Here are 9 crystals of the Cu3Au type, each with its lattice parameter a, electron mean free path at 300 K and phonon-limited resistivity at 300 K as calculated by r2SCAN. The calculations were run in the unnamed plane-wave code.

| crystal | a (Å) | electron mean free path at 300 K (nm) | resistivity from phonons at 300 K (μΩ cm) |
|---|---|---|---|
| NbRh3 | 3.87 | 13.2 | 8.6 |
| YPt3 | 4.10 | 11.4 | 13.9 |
| CuPt3 | 3.86 | 10.5 | 8.5 |
| CuW3 | 3.90 | 7.7 | 11.6 |
| TiIr3 | 3.85 | 7.5 | 12.8 |
| AgW3 | 3.99 | 7.3 | 12.8 |
| Ru3Mo | 3.83 | 6.4 | 11.5 |
| NiW3 | 3.88 | 4.9 | 15.1 |
| YSn3 | 4.70 | 3.7 | 27.1 |

The largest lattice parameter a belongs to YSn3 (4.70 Å), while Ru3Mo has the smallest (3.83 Å). As a rule of thumb, the lattice parameter a follows the phonon-limited resistivity at 300 K here. A crystal whose phonon-limited resistivity at 300 K is higher mostly has a lattice parameter a that is larger. The tendency does not hold everywhere. Compared with NbRh3, TiIr3 has a higher phonon-limited resistivity at 300 K (12.8 μΩ cm against 8.6 μΩ cm) but a smaller lattice parameter a (3.85 Å against 3.87 Å).